The gap between filled and empty levels and outward shift of the neighbours of selenium vacancies in crystals that contain sulfur

In the table, 6 selenium vacancies in crystals that contain sulfur appear with their gap between filled and empty levels and outward shift of the neighbours. Each value was calculated with r2SCAN+D3(BJ) in GPAW 26.7.0.

| crystal | crystal structure | defect | gap between filled and empty levels (eV) | mean outward shift of neighbours (Å) |
|---|---|---|---|---|
| In4Se3S | P3m1 | Se vacancy (site 3 of 3), cell of 31 atoms | 0.621 | −0.25 |
| Ga4Se3S | P3m1 | Se vacancy (site 1 of 3), cell of 31 atoms | 0.505 | −0.18 |
| W2SeS3 | P-3m1 | Se vacancy, cell of 35 atoms | 0.401 | −0.07 |
| W2Se3S | C2/m | Se vacancy (site 3 of 3), cell of 23 atoms | 0.502 | −0.07 |
| WMoSe2S2 | P3m1 | Se vacancy (site 4 of 4), cell of 35 atoms | 0.028 | −0.03 |
| HfSeS | Cm | Se vacancy (site 3 of 3), cell of 26 atoms | 0.000 | 0.31 |

The table showed a tendency for the outward shift of the neighbours to be smaller in crystals whose gap between filled and empty levels was larger. The outward shift of the neighbours was largest for the Se vacancy in HfSeS and smallest for the Se vacancy in In4Se3S, with values of 0.31 Å and −0.25 Å.